VASP 6.6.1 calculations at the PBE level gave the density and volume per atom of the 10 crystals that contain samarium listed here. Mean atomic mass comes from the formula, not from the calculations.

```
crystal                     mean atomic mass (u)  density (g/cm³)  volume per atom (Å³)
SmMg3Al (Pm-3m)                               50            1.966                  42.3
CsSm3 (Pc)                                   146            6.310                  38.4
SmGaTe3 (cubic perovskite)                   121            6.497                  30.8
Sm3Ta (P4/mmm)                               158            8.979                  29.2
Sm3F2 (P4/mmm)                                98            5.715                  28.4
Sm3Ta (Cu3Au type)                           158            9.307                  28.2
SmTa3Cl2 (R-3m)                              127            8.649                  24.4
SmNb (CsCl type)                             122            8.409                  24.0
Sm2RhB2 (P6/mmm)                              85            6.849                  20.6
SmO (CsCl type)                               83            9.803                  14.1
```

The largest volume per atom belongs to SmMg3Al, the smallest to SmO. As a rule, a larger volume per atom goes with a lower density in this table.

One exception: Sm3Ta (P4/mmm) has a larger volume per atom than Sm2RhB2 (29.2 Å³ against 20.6 Å³), while its density is higher (8.979 g/cm³ against 6.849 g/cm³). Sm3Ta (P4/mmm) takes up more volume per atom than Sm2RhB2 but is still denser. The cause is the heavier atoms of Sm3Ta (P4/mmm), with a mean mass of 158 u compared with 85 u. SmGaTe3 and Sm3F2 also deviate. The volume per atom of SmGaTe3 is larger (30.8 Å³ against 28.4 Å³), but its density, 6.497 g/cm³, is higher than the 5.715 g/cm³ of Sm3F2. SmGaTe3 is denser than Sm3F2 although its volume per atom is larger, because its atoms are heavier on average: 121 u against 98 u. Density is mean atomic mass divided by volume per atom, so this accounts for the difference.

The densities are probably slightly low, since PBE usually gives slightly larger volumes than measured.